Table of mean nearest-neighbour distance, density of states near the Fermi level, density and formation energy for crystals of space group P3m1

For each of the 7 crystals of space group P3m1 below, the mean nearest-neighbour distance, density of states near the Fermi level, density and formation energy were calculated with PBEsol, using VASP 6.6.1.

| crystal | mean nearest-neighbour distance (Å) | DOS within 0.2 eV of the Fermi level (states/eV per atom) | density (g/cm³) | formation energy (eV/atom) |
|---|---|---|---|---|
| Ga2AsN | 2.090 | 0.1 | 5.700 | −0.1283 |
| TaCrWN3 | 2.122 | 0.6 | 13.161 | −0.7370 |
| Cu2TeS | 2.313 | 0.7 | 5.924 | −0.0833 |
| Mn2PI | 2.396 | 0.9 | 4.890 | 0.1859 |
| Co2NiSiGe2 | 2.429 | 0.6 | 8.364 | −0.2178 |
| Ga3InSb3As | 2.607 | 0.1 | 5.557 | −0.0960 |
| CrPb2TeSe2 | 2.804 | 0.3 | 8.152 | −0.3016 |

The density ranges from 4.890 g/cm³ for Mn2PI to 13.161 g/cm³ for TaCrWN3. As a rule, though not always, a higher density comes with a lower formation energy. Cu2TeS does not follow this pattern: its density is higher than that of Ga2AsN (5.924 g/cm³ against 5.700 g/cm³), yet its formation energy is higher (−0.0833 eV/atom against −0.1283 eV/atom).